**Films with (110) faces that contain rhodium: density of states near the Fermi level, mean nearest-neighbour distance and surface energy**

This table covers 8 films with (110) faces that contain rhodium. Its columns hold the density of states near the Fermi level, mean nearest-neighbour distance and surface energy, which we obtain from PBEsol calculations in VASP.

```
crystal       crystal structure    film  DOS within 0.2 eV of the Fermi level (states/eV per atom)  mean nearest-neighbour distance (Å)  surface energy (J/m²)
Rh(110)                     fcc   5.3 Å                                                        2.3                               2.5816                   2.96
Hf2VRh(110)              P4/mmm   9.1 Å                                                        1.1                               2.6444                   2.11
AlCo2Rh(110)               Pmmm   4.2 Å                                                        1.0                               2.4541                   1.85
FeRh(110)             CsCl type   4.2 Å                                                        0.9                               2.4926                   2.19
RhO2(110)                rutile  12.7 Å                                                        0.8                               1.9351                   1.40
LiRh2As(110)            Heusler   4.1 Å                                                        0.7                               2.5182                   1.29
MnRh2Ge(110)            Heusler   8.5 Å                                                        0.6                               2.5316                   1.63
InRh(110)             CsCl type  13.5 Å                                                        0.4                               2.7160                   1.23
```

The density of states near the Fermi level ranges from 0.4 states/eV per atom for InRh(110) to 2.3 states/eV per atom for Rh(110). On the whole, the crystals with the higher surface energy also have the higher density of states near the Fermi level. The tendency fails for FeRh(110) against Hf2VRh(110): the surface energy of FeRh(110) is higher (2.19 J/m² versus 2.11 J/m²), and still its density of states near the Fermi level is lower (0.9 states/eV per atom versus 1.1 states/eV per atom).